Crystals of two elements: mean nearest-neighbour distance and maximum atomic spin moment

I used Quantum ESPRESSO 7.5 with WC to calculate the mean nearest-neighbour distance and maximum atomic spin moment of 12 crystals of two elements, and the table lists the results.

```
crystal,structure,mean nearest-neighbour distance (Å),max. spin moment of an atom (μB)
FeN,rock salt,1.99,1.54
VF2,rutile,2.06,2.21
CoO,R-3m,2.08,2.31
FeO,rock salt,2.12,3.41
FeCo,CsCl type,2.43,2.76
Ni2Pd,CdI2 type,2.48,0.78
Ni2Pt,CdI2 type,2.49,0.76
AlFe3,Cu3Au type,2.55,2.34
VSe,rock salt,2.61,2.36
FePd3,Cu3Au type,2.72,3.33
FePt3,Cu3Au type,2.73,3.27
HfV,WC type,2.83,1.15
```

The maximum atomic spin moment ranges from 0.76 μB for Ni2Pt to 3.41 μB for FeO. The maximum atomic spin moment does not follow the mean nearest-neighbour distance in any evident way here.